This entry collects entropy at 298 K, mean nearest-neighbour distance and formation energy of 8 crystals of two elements, each obtained with PBEsol in Quantum ESPRESSO.

```
crystal               entropy at 298 K (J/(K·mol of atoms))  mean nearest-neighbour distance (Å)  formation energy (eV/atom)
GeO2 (I-42d)                                          19.72                               1.7555                     -1.6737
ZnO (wurtzite)                                        22.62                               1.9697                     -1.4719
MoP (WC type)                                         20.43                               2.4368                     -0.7654
In2Pd (antifluorite)                                  42.25                               2.7483                     -0.4167
Mo3Si (Pm-3n)                                         25.12                               2.4995                     -0.3777
NbAl (Cmmm)                                           26.20                               2.7989                     -0.2970
AlCu3 (Cu3Au type)                                    30.18                               2.5671                     -0.1941
Ag3Pb (Cu3Au type)                                    50.18                               3.0051                      0.0856
```

The entropy at 298 K of Ag3Pb, 50.18 J/(K·mol of atoms), is the highest entropy at 298 K listed, while that of GeO2, 19.72 J/(K·mol of atoms), is the lowest entropy at 298 K. The mean nearest-neighbour distance tends to follow the entropy at 298 K: a higher entropy at 298 K usually comes with a larger mean nearest-neighbour distance. The tendency does not hold for ZnO and MoP. With a higher entropy at 298 K (22.62 J/(K·mol of atoms) against 20.43 J/(K·mol of atoms)), ZnO still has a smaller mean nearest-neighbour distance (1.9697 Å against 2.4368 Å).